### Results for sheets that contain titanium: ionisation energy and electron affinity

This table holds ionisation energy and electron affinity of 13 sheets that contain titanium, all worked out by calculation in VASP with r2SCAN+rVV10. Geometries come from an earlier relaxation with PBE+D3(BJ).

| crystal | form | ionisation energy (eV) | electron affinity (eV) |
|---|---|---|---|
| TiSnS4 | 2 layers | 6.66 | 6.427 |
| Ti3SnS8 | single layer | 6.35 | 6.267 |
| TiSn3Se8 | 2 layers | 6.28 | 5.910 |
| TiSn2S6 | single layer | 6.71 | 5.830 |
| TiS2 | single layer | 5.90 | 5.799 |
| TiSeS | single layer | 6.48 | 5.733 |
| TiBrN | 2 layers | 6.55 | 5.680 |
| HfTiSe2S2 | 3 layers | 5.67 | 5.582 |
| TiSnSe4 | 2 layers | 5.81 | 5.484 |
| HfTiSe3S | single layer | 5.54 | 5.455 |
| TiCl3 | 2 layers | 5.57 | 5.287 |
| TiBr3 | single layer | 5.49 | 4.995 |
| TiIrBr6 | single layer | 5.39 | 4.764 |

Crystals with a higher ionisation energy mostly have a larger electron affinity as well. TiBrN goes against this. Its ionisation energy is higher than that of TiSn3Se8 (6.55 eV against 6.28 eV), yet its electron affinity is smaller (5.680 eV against 5.910 eV). TiSn2S6 is another exception. It has the higher ionisation energy (6.71 eV against 6.35 eV for Ti3SnS8), yet its electron affinity is smaller, at 5.830 eV against 6.267 eV. Taking the 3 crystals that contain bromine, the electron affinity averages 5.146 eV, against 5.777 eV for the remainder.